The table lists the mean nearest-neighbour distance and surface energy of 11 films with (100) faces that contain silver, all calculated with PET-OMat-S in UPET.

\begin{tabular}{lrrrr}
\hline
crystal & crystal structure & film & mean nearest-neighbour distance (Å) & surface energy (J/m²) \\
\hline
Li2AgSb(100) & Cmcm & 8.1 Å & 2.75 & 0.36 \\
InAg3(100) & I4/mmm & 6.3 Å & 2.92 & 0.76 \\
SrAg2As2(100) & P4/nmm & 11.0 Å & 2.74 & 0.57 \\
Al3Cu2Ag(100) & C2 & 4.5 Å & 2.63 & 0.65 \\
HfTiAg(100) & I4mm & 6.1 Å & 2.81 & 1.69 \\
NiAg2Sn(100) & P4/nmm & 8.4 Å & 2.67 & 0.83 \\
NaAg4Br5(100) & C2/m & 12.0 Å & 2.74 & 0.13 \\
SrAgSF(100) & P4/nmm & 8.1 Å & 2.47 & 0.64 \\
NiCu3Ag2(100) & C2/m & 8.0 Å & 2.56 & 1.20 \\
AlCoAg(100) & I4mm & 5.8 Å & 2.46 & 1.46 \\
AlCuAg(100) & C2/m & 19.7 Å & 2.65 & 1.11 \\
\hline
\end{tabular}

No crystal in the table had a mean nearest-neighbour distance above that of InAg3(100), which was 2.92 Å, or below that of AlCoAg(100), which was 2.46 Å. The mean nearest-neighbour distances did not follow the surface energies in any clear way.